Calculations with MS2, run in VASP, supplied the minimum direct gap, electron affinity and ionisation energy of the 15 films with (11-20) faces collected in the table below. All values refer to crystal structures that were relaxed beforehand with r2SCAN.

\begin{tabular}{lrrrrr}
\hline
crystal & crystal structure & film & minimum direct gap (eV) & electron affinity (eV) & ionisation energy (eV) \\
\hline
Pb2SeS(11-20) & R-3m & 8.6 Å & 1.5 & 3.34 & 4.7 \\
SiSn(11-20) & wurtzite & 8.5 Å, H-capped & 2.2 & 3.14 & 5.0 \\
MgZnTe2(11-20) & R3m & 8.8 Å & 2.4 & 3.26 & 5.7 \\
CdPbTeSe(11-20) & R3m & 8.5 Å & 1.6 & 3.82 & 5.0 \\
MgCdSeS(11-20) & P3m1 & 12.5 Å & 2.3 & 3.77 & 6.0 \\
Al3Ga2Sb5(11-20) & R3m & 8.7 Å & 1.3 & 4.07 & 5.0 \\
KBrO3(11-20) & R3m & 11.9 Å & 4.4 & 2.28 & 6.7 \\
MgPbSeS(11-20) & P-6m2 & 9.9 Å & 1.2 & 4.00 & 5.2 \\
Al2InBP4(11-20) & P3m1 & 9.4 Å & 1.3 & 3.87 & 5.2 \\
CdHgSeS(11-20) & R3m & 8.5 Å & 1.3 & 4.52 & 5.8 \\
Si2GeSn(11-20) & R3m & 6.2 Å, H-capped & 1.9 & 3.15 & 5.0 \\
Cd2SeS(11-20) & P3m1 & 8.4 Å & 2.0 & 4.12 & 6.1 \\
AlInAs2(11-20) & P3m1 & 10.4 Å & 1.5 & 3.88 & 5.3 \\
AlBPN(11-20) & P3m1 & 9.5 Å & 2.0 & 3.24 & 5.2 \\
CsAsF6(11-20) & R-3 & 11.1 Å & 6.2 & 3.26 & 9.5 \\
\hline
\end{tabular}

The minimum direct gap spans a range from 1.2 eV for MgPbSeS(11-20) up to 6.2 eV for CsAsF6(11-20). In most cases, the crystals with the larger minimum direct gap turn out to be the ones with the smaller electron affinity.

The comparison between MgCdSeS(11-20) and Si2GeSn(11-20) breaks the pattern. The minimum direct gap is 2.3 eV for MgCdSeS(11-20) and 1.9 eV for Si2GeSn(11-20), but the electron affinity of MgCdSeS(11-20), 3.77 eV, is larger than the 3.15 eV found for Si2GeSn(11-20). Also at odds with the trend are Cd2SeS(11-20) and Pb2SeS(11-20). The minimum direct gap of Cd2SeS(11-20) is larger (2.0 eV against 1.5 eV for Pb2SeS(11-20)), and yet Pb2SeS(11-20) shows an electron affinity of 3.34 eV while that of Cd2SeS(11-20) is 4.12 eV, so it is Cd2SeS(11-20) whose electron affinity is larger.